This table lists the maximum shift of a host atom, defect formation energy and outward shift of the neighbours of 15 point defects in crystals that contain indium. All values were calculated with r2SCAN in the unnamed code.

```
crystal    crystal structure                                                                              defect  max. shift of a host atom (Å)  defect formation energy (eV)  mean outward shift of neighbours (Å)
GaInO3                    Cm                                   Ga-on-In antisite (6-fold site), cell of 30 atoms                          0.275                          −0.6                                −0.027
In4SeS5                   C2                                                  S-on-Se antisite, cell of 40 atoms                          0.102                          −0.2                                −0.067
Li2In2Ag                 R3m                   Li-on-In antisite (next to 4 Ag, 3 In and 7 Li), cell of 35 atoms                          0.370                          −0.2                                −0.077
In4CuAg                 I422                                                 Ag-on-Cu antisite, cell of 24 atoms                          0.081                          −0.2                                 0.067
In4SbPN2                  Cm                                                         P vacancy, cell of 31 atoms                          0.650                           0.0                                −0.285
In7Sb2As5               Immm                                          As vacancy (site 1 of 3), cell of 27 atoms                          0.265                           0.1                                 0.224
GaIn2P3                 P3m1                                   In-on-Ga antisite (site 2 of 2), cell of 36 atoms                          0.141                           0.1                                 0.137
Ca2In8Ag              P4/mmm                                                        Ag vacancy, cell of 43 atoms                          0.163                           0.3                                −0.162
YScInN3                 P3m1                                                  Y-on-Sc antisite, cell of 24 atoms                          0.071                           0.4                                 0.058
In4SbP3                 P3m1                                   Sb-on-In antisite (site 3 of 4), cell of 32 atoms                          0.132                           2.2                                 0.095
Nb15In                 Pm-3m                                          Nb vacancy (site 4 of 4), cell of 31 atoms                          0.150                           2.8                                −0.024
In4SbAs3                  Cm                                          In vacancy (site 5 of 6), cell of 31 atoms                          0.656                           3.0                                −0.367
AlIn5As6                  Cm                                   Al-on-As antisite (site 1 of 6), cell of 36 atoms                          0.146                           3.1                                 0.030
In6SbAsP4               C222                           In vacancy (next to 1 As, 2 P and 1 Sb), cell of 23 atoms                          2.239                           3.1                                −0.639
Sc2InN3                P-3m1  N vacancy (next to 6 Sc), +3% biaxial strain in the (0001) plane, cell of 23 atoms                          0.071                           4.7                                 0.071
```

The 5 crystals that contain antimony have a mean maximum shift of a host atom of 0.788 Å. For the others the mean is 0.157 Å. In most cases a larger maximum shift of a host atom goes with a smaller outward shift of the neighbours. The As vacancy in In7Sb2As5 and the S-on-Se antisite in In4SeS5 break the pattern. The As vacancy in In7Sb2As5 has the larger maximum shift of a host atom, at 0.265 Å against 0.102 Å. Its outward shift of the neighbours, 0.224 Å, is larger than the −0.067 Å of the S-on-Se antisite in In4SeS5. Also look at the In-on-Ga antisite in GaIn2P3 and the Y-on-Sc antisite in YScInN3. With 0.141 Å, the In-on-Ga antisite in GaIn2P3 has a larger maximum shift of a host atom than the Y-on-Sc antisite in YScInN3, which has 0.071 Å. The outward shift of the neighbours does not follow. It is 0.137 Å for the In-on-Ga antisite in GaIn2P3 and 0.058 Å for the Y-on-Sc antisite in YScInN3. So the outward shift of the neighbours of the In-on-Ga antisite in GaIn2P3 is larger.